The table holds calculated longitudinal speed of sound and formation energy. It covers 12 crystals of two elements. The calculations used PET-MAD-S 1.6 in UPET.

```
crystal	longitudinal speed of sound (km/s)	formation energy (eV/atom)
Si7C5 (Cm)	10.146	0.315
Ge3Pb (P6_3mc)	3.653	0.184
Nb3Cu (Cmmm)	4.882	0.061
Nb7V (I4/mmm)	4.063	0.016
GaAs (NiAs type)	4.052	0.007
Si5Ge (P3m1)	7.370	0.003
NaCd3 (Cu3Au type)	2.758	-0.066
NbC (zinc blende)	6.866	-0.136
ZrIn3 (Cu3Au type)	3.220	-0.310
GaPt3 (Cu3Au type)	4.088	-0.466
GaN (zinc blende)	7.415	-0.674
CdSe (zinc blende)	3.525	-0.764
```

The formation energy ranges from -0.764 eV/atom for CdSe to 0.315 eV/atom for Si7C5. In this table the longitudinal speed of sound and the formation energy show no clear relation. Compare Nb7V and GaPt3. Longitudinal speed of sound: 4.063 km/s and 4.088 km/s. Formation energy: 0.016 eV/atom and -0.466 eV/atom. Similar longitudinal speed of sound, different formation energy. For the 3 crystals that contain gallium, the formation energy averages -0.378 eV/atom. The remaining crystals average -0.077 eV/atom.